Table of calculated formation energy and mean nearest-neighbour distance: crystals that contain hafnium

This memo collects calculated formation energy and mean nearest-neighbour distance for 8 crystals that contain hafnium. The calculations were run with PBE in VASP.

```
crystal     structure  formation energy (eV/atom)  mean nearest-neighbour distance (Å)
HfSiO4         Pmc2_1                      -3.055                                1.734
HfTi2Ge3O9       P4mm                      -2.237                                1.962
Hf2AgSbO6          R3                      -2.363                                2.051
Hf3NbO8         P-4m2                      -3.212                                2.057
NaLaHfSnO6      F-43m                      -2.617                                2.212
Zr2HfTiSi4         Pm                      -0.853                                2.573
Ba2ZrHfSe6      P-3m1                      -1.609                                2.867
HfTa         I4_1/amd                       0.165                                2.960
```

Of the crystals in the table, HfTa has the highest formation energy, at 0.165 eV/atom, and Hf3NbO8 has the lowest, at -3.212 eV/atom. The mean nearest-neighbour distance and the formation energy mostly move in the same direction. A crystal with a larger mean nearest-neighbour distance usually also has a higher formation energy. Compare Hf3NbO8 and HfTi2Ge3O9: the mean nearest-neighbour distance is larger for Hf3NbO8 (2.057 Å as opposed to 1.962 Å), yet the formation energy of Hf3NbO8 is lower, at -3.212 eV/atom against -2.237 eV/atom. Of the crystals in the table, 5 contain oxygen. Their mean formation energy is -2.697 eV/atom, while the remaining crystals average -0.766 eV/atom.